Below are the minimum optical phonon frequency, bulk modulus and shear modulus of 18 crystals of space group Pnma. They were calculated with PBEsol. The program was the unnamed code.

```
crystal,min. optical phonon at Γ (cm⁻¹),bulk modulus (GPa),shear modulus (GPa)
Cu2HIO,-43.98,31.90,12
SnSeO4,12.24,21.70,11
AgSbSe,16.54,44.86,11
AgSbS,18.66,50.85,13
Na2HIO,26.44,11.99,5
Y3NbO7,37.86,137.82,77
Ca3GeS,37.91,43.56,22
LaInSe3,38.87,56.96,21
LaScSe3,41.05,65.49,31
CaCuBi,42.05,55.17,31
CuPSe,45.06,81.36,28
ThPd,50.42,112.46,21
TaNiIr,65.84,269.51,67
TaVIr,70.89,249.35,78
HfPtSi,72.66,207.09,111
TiPtSi,77.44,205.65,105
ZrPtSi,79.62,199.95,111
PdGe,87.32,145.25,52
```

Crystals with a higher minimum optical phonon frequency mostly have a higher bulk modulus as well. PdGe and TaNiIr form an exception. PdGe has the higher minimum optical phonon frequency of the two, with 87.32 cm⁻¹ against 65.84 cm⁻¹. Its bulk modulus, however, is lower, with 145.25 GPa against 269.51 GPa. A negative number in the phonon table does not describe a real vibration. It stands for an imaginary frequency. An imaginary frequency indicates that this form of the structure is not stable.